## Table of density, volume per atom and formation energy for crystals that contain palladium

The table lists 12 crystals that contain palladium. For each one it gives the density, volume per atom and formation energy. All values were calculated with PET-MAD-S 1.6 in UPET 0.3.1.

<table>
<tr><th>crystal</th><th>density (g/cm³)</th><th>volume per atom (Å³)</th><th>formation energy (eV/atom)</th></tr>
<tr><td>K2PdF4 (P4/mmm)</td><td>3.4</td><td>18.088</td><td>−2.407</td></tr>
<tr><td>LaGaPd2Sb (Pma2)</td><td>8.5</td><td>21.267</td><td>−0.945</td></tr>
<tr><td>Cs2Pd3S4 (Fmmm)</td><td>4.9</td><td>26.812</td><td>−0.921</td></tr>
<tr><td>K2PdAs2 (Cmcm)</td><td>3.9</td><td>28.235</td><td>−0.630</td></tr>
<tr><td>Pd6Pt2Si7Ge (Pm)</td><td>9.0</td><td>14.986</td><td>−0.550</td></tr>
<tr><td>PdPtSiGe (Pmn2_1)</td><td>10.7</td><td>15.576</td><td>−0.527</td></tr>
<tr><td>Li2PdH2 (I4/mmm)</td><td>4.1</td><td>9.789</td><td>−0.450</td></tr>
<tr><td>InPd4Ge (P-6m2)</td><td>10.7</td><td>15.843</td><td>−0.444</td></tr>
<tr><td>PdGe (Pnma)</td><td>9.2</td><td>16.208</td><td>−0.415</td></tr>
<tr><td>PdSbTe (P2_13)</td><td>8.2</td><td>24.080</td><td>−0.370</td></tr>
<tr><td>ZnPd3 (P6_3/mmc)</td><td>11.0</td><td>14.493</td><td>−0.350</td></tr>
<tr><td>AuPd3 (Pmm2)</td><td>13.6</td><td>15.722</td><td>0.005</td></tr>
</table>

The formation energy is highest for AuPd3 (0.005 eV/atom) and lowest for K2PdF4 (−2.407 eV/atom). As a rule, a higher density comes with a higher formation energy. There may be exceptions. The trend is not strict. For PdPtSiGe the density is 10.7 g/cm³, for PdSbTe it is 8.2 g/cm³. So PdPtSiGe has the higher density. But the formation energy of PdPtSiGe (−0.527 eV/atom) is lower than that of PdSbTe (−0.370 eV/atom).